Calculated outward shift of the neighbours and density of states near the Fermi level of point defects in crystals that contain platinum

The outward shift of the neighbours and density of states near the Fermi level of 12 point defects in crystals that contain platinum have been calculated with PBEsol, using VASP 6.6.1. The results are collected in the following table.

| crystal | crystal structure | defect | mean outward shift of neighbours (Å) | DOS within 0.4 eV of the Fermi level (states/eV per atom) |
|---|---|---|---|---|
| PtRu | WC type | Ru-on-Pt antisite, cell of 36 atoms | -0.027 | 1.3 |
| CoNiPt | I4mm | Pt-on-Ni antisite, cell of 27 atoms | 0.038 | 1.2 |
| FePt | P4/mmm | Fe vacancy, cell of 31 atoms | -0.022 | 1.1 |
| AlPt3 | P4/mbm | Pt vacancy (site 2 of 3), cell of 31 atoms | -0.043 | 0.6 |
| FePtSi4 | R-3m | Si vacancy (3-fold site), cell of 23 atoms | -0.035 | 0.5 |
| PdPtSi | I-4m2 | Pd vacancy, cell of 23 atoms | -0.108 | 0.4 |
| Al8Cu3Pt | C222 | Cu vacancy (site 2 of 3), cell of 35 atoms | -0.048 | 0.4 |
| PtTeSe | P3m1 | Te-on-Pt antisite, cell of 27 atoms | 0.250 | 0.4 |
| HfPtSi2 | Pmn2_1 | Hf-on-Pt antisite, cell of 32 atoms | 0.079 | 0.3 |
| PtSe2 | CdI2 type | Pt-on-Se antisite, cell of 27 atoms | -0.058 | 0.3 |
| PdPt3Si4 | Pm | Si vacancy (site 2 of 4), cell of 31 atoms | -0.008 | 0.2 |
| Al3CuPt | P3m1 | Cu-on-Al antisite (next to 6 Al, 3 Cu and 2 Pt), cell of 30 atoms | -0.031 | 0.2 |

Across these crystals, the density of states near the Fermi level gives no clear indication of the outward shift of the neighbours. The smallest outward shift of the neighbours was calculated for the Pd vacancy in PdPtSi and the largest for the Te-on-Pt antisite in PtTeSe, with values of -0.108 Å and 0.250 Å respectively.